### Calculated formation energy, Fermi velocity and Drude plasma energy for crystals that contain niobium

Formation energy, Fermi velocity and Drude plasma energy of 17 crystals that contain niobium, from PBE calculations in VASP 6.6.1.

| crystal | structure | formation energy (eV/atom) | mean Fermi velocity (×10⁵ m/s) | Drude plasma energy (eV) |
|---|---|---|---|---|
| NbRh | P4/mmm | -0.428 | 5.95 | 7.47 |
| NbMo3 | Cmmm | -0.057 | 6.75 | 7.25 |
| NbMo | Imma | -0.118 | 6.72 | 7.22 |
| NbW | Cmme | -0.038 | 5.91 | 6.96 |
| TaNbCN | R3m | -0.840 | 7.71 | 6.83 |
| TiNbCN | R3m | -1.110 | 6.15 | 6.35 |
| HfNbCN | R3m | -1.152 | 6.54 | 6.32 |
| NbC | WC type | -0.202 | 3.60 | 5.35 |
| NbCo2Ru | P4/mmm | -0.158 | 3.22 | 5.20 |
| NbAlC2 | R-3m | -0.094 | 6.73 | 4.76 |
| TaNbCo2 | P4/mmm | -0.091 | 3.14 | 4.43 |
| NbPd3 | I4/mmm | -0.433 | 4.42 | 4.38 |
| TiNbCoRu | P4mm | -0.356 | 2.96 | 4.24 |
| Nb2PC | P3m1 | -0.126 | 3.68 | 4.06 |
| TiNbSi2 | P4/mmm | -0.344 | 3.75 | 3.92 |
| HfNbGe2 | R-3m | -0.351 | 3.92 | 3.84 |
| Nb2CO | P3m1 | -0.854 | 2.77 | 2.04 |

Where Fermi velocity is higher, Drude plasma energy is mostly higher as well. An exception is NbAlC2: its Fermi velocity is higher than that of NbW (6.73 ×10⁵ m/s against 5.91 ×10⁵ m/s), yet its Drude plasma energy is lower (4.76 eV against 6.96 eV). The same holds for HfNbGe2 against TaNbCo2, where the Fermi velocity is higher for HfNbGe2 (3.92 ×10⁵ m/s against 3.14 ×10⁵ m/s) while the Drude plasma energy is lower (3.84 eV against 4.43 eV). Of all entries, NbRh has the highest Drude plasma energy and Nb2CO the lowest Drude plasma energy, with 7.47 eV and 2.04 eV. For NbMo and NbAlC2, Fermi velocity is nearly equal at 6.72 ×10⁵ m/s and 6.73 ×10⁵ m/s, yet Drude plasma energy is 7.22 eV and 4.76 eV.